Maximum atomic spin moment, lattice parameter c and formation energy of crystals of space group Pmc2_1 that contain platinum from calculation

Using PBE in VASP 6.6.1, we calculated the maximum atomic spin moment, lattice parameter c and formation energy of 10 crystals of space group Pmc2_1 that contain platinum, which the table below summarizes.

| crystal | max. spin moment of an atom (μB) | c (Å) | formation energy (eV/atom) |
|---|---|---|---|
| Mn4HgPt | 3.5 | 5.549 | 0.07 |
| Cr3PtAsP | 2.5 | 6.289 | −0.19 |
| TaCoPtAs3 | 0.0 | 5.730 | −0.34 |
| SrMnPt | 4.0 | 7.555 | −0.37 |
| VAuPtSi3 | 0.0 | 5.520 | −0.40 |
| NbCoPtSi3 | 0.0 | 5.333 | −0.51 |
| CrPt2Si3 | 0.3 | 5.447 | −0.55 |
| VNiPt2Si2 | 1.4 | 6.096 | −0.56 |
| VPt2Si3 | 0.0 | 5.458 | −0.62 |
| Ca2FePtAs2 | 2.1 | 6.718 | −0.74 |

Of the crystals in the table, SrMnPt has the largest lattice parameter c (7.555 Å) and NbCoPtSi3 the smallest lattice parameter c (5.333 Å). The lattice parameter c mostly increases together with the maximum atomic spin moment. CrPt2Si3 departs from this trend. Its maximum atomic spin moment is larger than that of TaCoPtAs3 (0.3 μB against 0.0 μB), yet its lattice parameter c is smaller (5.447 Å against 5.730 Å). For the 5 crystals that contain silicon, the mean lattice parameter c is 5.571 Å. The remaining crystals average 6.368 Å.